We consider 11 point defects in crystals that contain strontium. Their maximum shift of a host atom and defect formation energy, given in the table, are results of PBE calculations carried out in GPAW 26.7.0.

```
crystal     crystal structure                                                                   defect  max. shift of a host atom (Å)  defect formation energy (eV)
SrBr2                    Pnma                                        Sr interstitial, cell of 25 atoms                          2.467                           8.6
Ba2SrO3                 P-3m1                                        Cu interstitial, cell of 25 atoms                          0.637                           3.7
SrAl2Si2                P-3m1                                      Al-on-Si antisite, cell of 30 atoms                          0.049                           1.2
SrH2                     Pnma                                        Li interstitial, cell of 25 atoms                          0.386                           1.7
SrI2                     Pnma                                             Sr vacancy, cell of 23 atoms                          0.185                           6.9
SrGe2               CdI2 type                                             Sr vacancy, cell of 26 atoms                          0.061                           2.5
SrS                 rock salt                                             Sr vacancy, cell of 31 atoms                          0.112                           2.9
SrLi4                P6_3/mmc                                         H interstitial, cell of 31 atoms                          0.390                          -0.6
Sr2ZrTiO6                I4/m                                O vacancy (6-fold site), cell of 29 atoms                          0.093                           6.0
Sr2TlAsI2               P-6m2  As vacancy, +0.75% biaxial strain in the (0001) plane, cell of 23 atoms                          0.651                           2.1
SrLi3GaTe4              P-43m                                      Ga-on-Te antisite, cell of 36 atoms                          0.942                           2.2
```

Of the crystals in the table, the Sr interstitial in SrBr2 has the highest defect formation energy, at 8.6 eV, and the H interstitial in SrLi4 the lowest, at -0.6 eV. In this table, the defect formation energy and the maximum shift of a host atom show no clear relation to each other.

Here the defects are neutral, and the atoms added or removed are exchanged with the pure elements.